Computed values: density and formation energy of crystals of space group Pm

The table lists the density and formation energy of 10 crystals of space group Pm. All values were calculated with PBEsol in the unnamed code.

```
crystal      density (g/cm³)  formation energy (eV/atom)
Mg2ZnCdO4               4.70                       −1.93
Ga4Te3Se3               5.32                       −0.33
AlIn                    5.54                        0.13
TiNbMo2Si8              5.56                       −0.40
GdY3Ti4O12              5.93                       −3.31
AlAgTe2                 6.01                        0.01
Hf2TiTaSi8              7.44                       −0.58
TiPtSi2                 8.19                       −0.61
Ni2PtRuSi4              8.38                       −0.64
Ti2Pt2Si3Ge             8.80                       −0.60
```

AlIn has the highest formation energy in the table, at 0.13 eV/atom. GdY3Ti4O12 has the lowest, at −3.31 eV/atom. Here the formation energy does not follow the density in any clear pattern. The density is almost equal for GdY3Ti4O12 (5.93 g/cm³) and AlAgTe2 (6.01 g/cm³). The formation energy is not: −3.31 eV/atom for GdY3Ti4O12, 0.01 eV/atom for AlAgTe2. Not every crystal here is known to be makeable. Some exist only on paper. Calculations like these cannot settle that.